The mean nearest-neighbour distance, band gap and formation energy shown below for 11 crystals that contain barium were calculated with r2SCAN, with every run done in VASP.

\begin{tabular}{lrrr}
\hline
crystal & mean nearest-neighbour distance (Å) & band gap (eV) & formation energy (eV/atom) \\
\hline
Ba2Si (antifluorite) & 3.478 & 0.2 & -0.384 \\
Ba3NaN (P6\_3/mmc) & 3.032 & 0.0 & -0.412 \\
Ba4Bi2PN (Amm2) & 3.004 & 0.0 & -0.801 \\
BaTiTe3 (P6\_3/mmc) & 2.990 & 0.0 & -1.272 \\
BaIn2AgIr (I4mm) & 2.867 & 0.0 & -0.306 \\
Ba2Li2CS (P-6m2) & 2.610 & 0.7 & -0.544 \\
BaSc2SnO6 (P4/mmm) & 2.186 & 0.0 & -2.546 \\
Ba2ScNbO6 (P4/mmm) & 2.173 & 0.9 & -3.413 \\
Ba3ZrTi2O9 (P4mm) & 2.159 & 2.2 & -3.503 \\
BaCaNb2O6 (Amm2) & 2.150 & 0.0 & -3.100 \\
BaLaTiFeO6 (F-43m) & 2.130 & 0.9 & -3.086 \\
\hline
\end{tabular}

Where the formation energy is higher, the mean nearest-neighbour distance is usually larger too. Compare BaIn2AgIr and Ba3NaN. The formation energy of BaIn2AgIr (−0.306 eV/atom) is higher than that of Ba3NaN (−0.412 eV/atom), but the mean nearest-neighbour distance of BaIn2AgIr (2.867 Å) is smaller than that of Ba3NaN (3.032 Å). If we split the table into crystals that contain oxygen and those that do not, the 5 in the first group have a mean formation energy of −3.130 eV/atom and the rest a mean of −0.620 eV/atom. The formation energy ranges from −3.503 eV/atom for Ba3ZrTi2O9 to −0.306 eV/atom for BaIn2AgIr. Whether all of these crystals can be made is not something calculations of this kind can answer. Some of them exist only on paper.